This table contains the substitution energy and distance to the site's neighbours of 9 arsenic-doped crystals. All values were obtained from calculations with PET-OMat-S in UPET.

```
crystal,crystal structure,defect,substitution energy (eV),mean distance to neighbours (Å)
TiSb2,I4/mcm,"As-doped, cell of 24 atoms",-0.08,2.8593
GeSb2Te4,R-3m,"As-doped, cell of 28 atoms",-0.02,2.9898
Zn5HgSe3S3,P3m1,"As-doped, cell of 36 atoms",1.43,2.5126
Mg3BN3,P6_3/mmc,"As-doped, cell of 56 atoms",3.07,2.4065
BaPd2P2,Fmmm,"As-doped, cell of 30 atoms",0.12,2.5346
Si4Ge2SnC3,R3m,"As-doped, cell of 30 atoms",-0.17,2.3425
SiGe5Sn2,P3m1,"As-doped, cell of 32 atoms",0.02,2.5412
Pd2Si,antifluorite,"As-doped, cell of 24 atoms",1.15,2.5452
BaNa2S2,P-3m1,"As-doped, cell of 30 atoms",2.91,3.0863
```

There is no evident relation in this table between the substitution energy of a crystal and its distance to the site's neighbours. Averaged over the 3 crystals that contain silicon, the distance to the site's neighbours is 2.4763 Å. For the others, the mean is 2.7315 Å. Only neutral defects are treated, with energies defined relative to the pure elements as the source and sink of atoms.